Computed values for crystals that contain silicon: band gap, effective hole mass and formation energy

Calculations with MS1 in VASP 6.6.1 give the band gap, effective hole mass and formation energy of the 9 crystals that contain silicon listed in the table below.

| crystal | structure | band gap (eV) | hole mass (mₑ) | formation energy (eV/atom) |
|---|---|---|---|---|
| Be2SiSnAs4 | I-4 | 1.01 | 0.212 | -0.246 |
| Ca6SiSnO2 | Fm-3m | 0.30 | 0.079 | -1.568 |
| Si9Ge | I-4 | 1.13 | 0.251 | 0.007 |
| Sr3SiO | Imma | 0.60 | 0.184 | -1.355 |
| Si9C | I-4 | 1.27 | 0.388 | 0.071 |
| Sr6Si2SO | C2/m | 1.07 | 0.321 | -1.154 |
| Be2SiSnSb2As2 | P1 | 0.44 | 0.177 | -0.081 |
| Cd2SiGeP4 | I-4 | 1.80 | 0.308 | -0.161 |
| Si9Sn | I-4 | 1.12 | 0.255 | 0.058 |

A larger band gap mostly goes together with a higher formation energy in this table, although some crystals depart from this. Sr6Si2SO is an exception: its band gap is larger than that of Be2SiSnSb2As2 (1.07 eV against 0.44 eV), yet its formation energy is lower, -1.154 eV/atom against -0.081 eV/atom.

The highest formation energy in the table belongs to Si9C (0.071 eV/atom), the lowest to Ca6SiSnO2 (-1.568 eV/atom). Averaged over the 3 crystals that contain oxygen, the formation energy comes to -1.359 eV/atom, compared with -0.059 eV/atom for the rest.